# The outward shift of the neighbours and maximum shift of a host atom of germanium vacancies

In this section we turn to 16 germanium vacancies, whose outward shift of the neighbours and maximum shift of a host atom were calculated with PBE using GPAW 26.7.0 and are set out in the table below.

| crystal | crystal structure | defect | mean outward shift of neighbours (Å) | max. shift of a host atom (Å) |
|---|---|---|---|---|
| Si3Ge4Sn | Pm | Ge vacancy (next to 3 Ge and 1 Si), cell of 31 atoms | −0.587 | 2.1 |
| Si3Ge2C | P3m1 | Ge vacancy (site 1 of 4), cell of 35 atoms | −0.511 | 0.5 |
| Si2GeC | R3m | Ge vacancy (site 1 of 2), cell of 31 atoms | −0.478 | 0.5 |
| Ge | P6_3/mmc | Ge vacancy (site 1 of 2), −3% biaxial strain in the (0001) plane, cell of 31 atoms | −0.430 | 0.4 |
| SiGe5 | P6_3mc | Ge vacancy (site 2 of 5), cell of 35 atoms | −0.370 | 0.4 |
| Ge7Sn | P-43m | Ge vacancy (next to 4 Ge), cell of 31 atoms | −0.338 | 0.4 |
| Si2GeSn | Pmm2 | Ge vacancy, −2.4% biaxial strain in the (001) plane, cell of 31 atoms | −0.331 | 0.5 |
| Si5Ge7 | Cm | Ge vacancy (site 7 of 7), cell of 35 atoms | −0.255 | 0.4 |
| Si5Ge5Sn2 | P3m1 | Ge vacancy (site 1 of 5), cell of 35 atoms | −0.252 | 0.4 |
| Si5Ge3 | Pm | Ge vacancy (site 5 of 6), cell of 31 atoms | −0.105 | 0.3 |
| Si3Ge3SnC | R3m | Ge vacancy (site 3 of 3), cell of 31 atoms | −0.076 | 0.5 |
| NbGe2 | P6_222 | Ge vacancy, cell of 26 atoms | −0.031 | 0.2 |
| Si3Ge3N8 | Pm | Ge vacancy (site 1 of 3), cell of 27 atoms | −0.030 | 0.2 |
| SiGe5N8 | I-4 | Ge vacancy (site 2 of 2), cell of 27 atoms | 0.034 | 0.1 |
| Ge2SnN4 | Imma | Ge vacancy (6-fold site), cell of 27 atoms | 0.199 | 0.3 |
| CdGeAsN | P3m1 | Ge vacancy, cell of 35 atoms | 0.395 | 0.4 |

Comparing the maximum shift of a host atom with the outward shift of the neighbours, one finds that a larger maximum shift of a host atom goes with a smaller outward shift of the neighbours in most of the table. Compare the Ge vacancy in Si3Ge3SnC and the Ge vacancy in Ge. Although the maximum shift of a host atom of the Ge vacancy in Si3Ge3SnC is larger (0.5 Å against 0.4 Å), its outward shift of the neighbours (−0.076 Å) is larger than the −0.430 Å of the Ge vacancy in Ge. Grouping the crystals shows a mean outward shift of the neighbours of 0.150 Å for the 4 that contain nitrogen, set against −0.314 Å for all the others. Of the crystals listed, the Ge vacancy in CdGeAsN has the largest outward shift of the neighbours, 0.395 Å, and the Ge vacancy in Si3Ge4Sn the smallest, at −0.587 Å.